Table of maximum atomic spin moment and gap between filled and empty levels for point defects in crystals that contain oxygen

This table holds maximum atomic spin moment and gap between filled and empty levels for 18 point defects in crystals that contain oxygen, each obtained from HSE06 calculations run in VASP 6.6.1. Structures were relaxed beforehand with PBEsol.

```
crystal,crystal structure,defect,max. spin moment of an atom (μB),gap between filled and empty levels (eV)
K2SnO3,Pnma,"Sn vacancy, cell of 23 atoms",0.5,1.05
Al2CoO4,spinel,"Zn-doped, cell of 28 atoms",2.7,5.00
TiO2,P6_222,16.7% N,0.6,1.53
ZnSiO3,Ibam,12.5% In,0.4,0.74
AlGaO3,–,"Zn-doped, sheet, cell of 35 atoms",0.2,0.00
Y2TaNbO8,C2,"Ba-doped, cell of 24 atoms",0.3,0.28
ScGa2InO6,R3,25% Zn,0.1,0.00
NiO,R-3m,"Ca-doped, cell of 28 atoms",1.7,4.48
ZrTiPb2O6,P4mm,"middle pair of Cl dopants, cell of 30 atoms",0.8,0.66
HfSnO4,Cmmm,"Sn vacancy, +3% biaxial strain in the (001) plane, cell of 23 atoms",0.7,0.10
Na2NiO2,Immm,"25% Al, −0.5% biaxial strain in the (100) plane",1.2,0.88
GeSnO4,Cmmm,"Sn vacancy, cell of 23 atoms",0.5,0.00
MgZnO2,R-3m,"Zn vacancy, −3% biaxial strain in the (0001) plane, cell of 27 atoms",0.2,0.00
MnO,R-3m,"Fe-doped, −3.6% biaxial strain in the (0001) plane, cell of 28 atoms",4.5,2.80
Li2AlFeO4,Pmn2_1,"Li vacancy, cell of 31 atoms",4.1,0.34
AlHO2,Pnma,12.5% Mg,0.2,0.00
MgH4C4O4,C2,"H interstitial, cell of 27 atoms",0.4,2.57
MoPO5,P4/n,"Mo vacancy, cell of 27 atoms",1.5,1.99
```

As a rule, the entries with larger maximum atomic spin moments also show larger gaps between filled and empty levels. The trend breaks for the Li vacancy in Li2AlFeO4 and the H interstitial in MgH4C4O4. Although the maximum atomic spin moment of the Li vacancy in Li2AlFeO4 is larger, at 4.1 μB against 0.4 μB, its gap between filled and empty levels of 0.34 eV is smaller than the 2.57 eV of the H interstitial in MgH4C4O4. Another case is the Sn vacancy in HfSnO4 against ZnSiO3 with 12.5% In. The maximum atomic spin moment is 0.7 μB for the Sn vacancy in HfSnO4 and 0.4 μB for ZnSiO3 with 12.5% In, so the Sn vacancy in HfSnO4 has the larger maximum atomic spin moment. Its gap between filled and empty levels, however, is smaller, at 0.10 eV compared with 0.74 eV for ZnSiO3 with 12.5% In.